Data set: band gaps of crystals that contain oxygen

FLEUR was used with PW91 to calculate the band gaps of the 8 crystals that contain oxygen tabulated below. The crystal structures had been relaxed beforehand with PBE, not with the method used for these calculations. The column giving mean atomic mass is obtained from each formula and is not an outcome of the calculations.

\begin{tabular}{lrr}
\hline
crystal & band gap (eV) & mean atomic mass (u) \\
\hline
HfTiO4 (I4\_1md) & 2.36 & 48.4 \\
Zr2N2O (I4/mmm) & 1.60 & 45.3 \\
Hf2NbO6 (P-3m1) & 0.00 & 60.7 \\
AlBiO3 (cubic perovskite) & 1.53 & 56.8 \\
Hg2Ir2O7 (Fd-3m) & 0.00 & 81.6 \\
CdO (rock salt) & 0.00 & 64.2 \\
MgTiO3 (I4/mcm) & 2.15 & 24.0 \\
Mg2SnO4 (Pbam) & 2.74 & 33.0 \\
\hline
\end{tabular}

On the whole, mean atomic mass and band gap move in opposite directions: where the mean atomic mass is higher, the band gap tends to be smaller. One counter-example is HfTiO4, whose mean atomic mass of 48.4 u is higher than the 45.3 u of Zr2N2O. Even so, its band gap is larger, at 2.36 eV compared with 1.60 eV.